Calculated density and mean nearest-neighbour distance for crystals of space group Imm2

Below you'll find 17 crystals of space group Imm2 with their density and mean nearest-neighbour distance. These are calculated values. The method was PET-OMAD-S, run in UPET. The mean atomic mass is not a result of the calculations. It follows from the formula.

| crystal | mean atomic mass (u) | density (g/cm³) | mean nearest-neighbour distance (Å) |
|---|---|---|---|
| Al4GaP5 | 33.25 | 2.7 | 2.3644 |
| Si4GeSn | 50.61 | 3.7 | 2.4186 |
| CsTlP2S6 | 59.16 | 3.7 | 2.2944 |
| Ga5As3P2 | 63.53 | 4.9 | 2.3842 |
| ZnCd2S3 | 64.40 | 4.7 | 2.3901 |
| Al3Sb2As | 66.56 | 4.1 | 2.5341 |
| BaZrSi2Ge2 | 71.66 | 5.5 | 2.5956 |
| AlGa2In2As5 | 77.07 | 5.1 | 2.5007 |
| SiGe3Sn2 | 80.57 | 5.1 | 2.5191 |
| Al2GaSb3 | 81.49 | 4.7 | 2.6521 |
| MgCd4Se4S | 82.19 | 5.1 | 2.5818 |
| TaNbP2 | 83.95 | 9.0 | 2.5148 |
| Ga3Sb2As | 87.94 | 5.5 | 2.5232 |
| In3Sb2As | 110.48 | 5.7 | 2.7026 |
| Ge2SnPb2C | 115.06 | 7.4 | 2.5005 |
| ScTaNb2Re2 | 130.69 | 12.3 | 2.7772 |
| Ir3Ru | 169.43 | 20.3 | 2.6749 |

The density ranges from 2.7 g/cm³ for Al4GaP5 to 20.3 g/cm³ for Ir3Ru. Crystals with a higher mean atomic mass mostly have a higher density as well. It is a tendency, not a strict rule.

Al2GaSb3 is one case that doesn't fit. Its mean atomic mass of 81.49 u is higher than the 71.66 u of BaZrSi2Ge2. Its density of 4.7 g/cm³ is lower than the 5.5 g/cm³ of BaZrSi2Ge2. Why is Al2GaSb3 less dense than BaZrSi2Ge2, although its atoms are heavier? The volume per atom explains it fully. For Al2GaSb3 it is 28.93 Å³, and for BaZrSi2Ge2 it is 21.63 Å³. Density is mean atomic mass over volume per atom, so the larger volume more than offsets the larger mass. In the series Al3Sb2As 4.1 g/cm³, Ga3Sb2As 5.5 g/cm³, In3Sb2As 5.7 g/cm³, one element moves down its group. Each step raises the density.